The following table summarizes the formation energy, elastic constant C44 and Young's modulus calculated for 10 crystals that contain caesium, where every calculation used SevenNet-l3i5+D3(BJ) in SevenNet 0.13.0.

```json
[
  {"crystal": "CsKSI3Br3", "structure": "R3m", "formation energy (eV/atom)": -1.0080, "C44 (GPa)": 2.1, "Young's modulus (GPa)": 7},
  {"crystal": "Cs2SI3Br3", "structure": "R3m", "formation energy (eV/atom)": -1.0451, "C44 (GPa)": 2.6, "Young's modulus (GPa)": 8},
  {"crystal": "Cs3RbO2", "structure": "R-3m", "formation energy (eV/atom)": -1.0791, "C44 (GPa)": 2.6, "Young's modulus (GPa)": 12},
  {"crystal": "Cs2SnI4Br2", "structure": "I4/mmm", "formation energy (eV/atom)": -1.3235, "C44 (GPa)": 6.2, "Young's modulus (GPa)": 12},
  {"crystal": "Cs2PbI3Cl3", "structure": "R3m", "formation energy (eV/atom)": -1.3282, "C44 (GPa)": 3.9, "Young's modulus (GPa)": 11},
  {"crystal": "Cs2GeI3Cl3", "structure": "R3m", "formation energy (eV/atom)": -1.3488, "C44 (GPa)": 4.1, "Young's modulus (GPa)": 13},
  {"crystal": "Cs2SnI3Cl3", "structure": "R3m", "formation energy (eV/atom)": -1.4434, "C44 (GPa)": 4.3, "Young's modulus (GPa)": 13},
  {"crystal": "Cs2CdS2O6", "structure": "R-3m", "formation energy (eV/atom)": -1.6143, "C44 (GPa)": 15.4, "Young's modulus (GPa)": 42},
  {"crystal": "Cs3CdCl5", "structure": "I4/mcm", "formation energy (eV/atom)": -1.8495, "C44 (GPa)": 9.2, "Young's modulus (GPa)": 17},
  {"crystal": "Cs3MgCl5", "structure": "I4/mcm", "formation energy (eV/atom)": -2.1146, "C44 (GPa)": 9.8, "Young's modulus (GPa)": 19}
]
```

A lower Young's modulus is mostly found in crystals whose formation energy is higher. For Cs3RbO2 and Cs2PbI3Cl3 the tendency does not hold. With -1.0791 eV/atom, the formation energy of Cs3RbO2 is higher than the -1.3282 eV/atom of Cs2PbI3Cl3, yet its Young's modulus, 12 GPa, is higher than 11 GPa.

The formation energy ranges from -2.1146 eV/atom for Cs3MgCl5 to -1.0080 eV/atom for CsKSI3Br3. The formation energy shows no monotonic trend along the series Cs2GeI3Cl3 -1.3488 eV/atom, Cs2SnI3Cl3 -1.4434 eV/atom, Cs2PbI3Cl3 -1.3282 eV/atom, where only one element changes, moving down its group.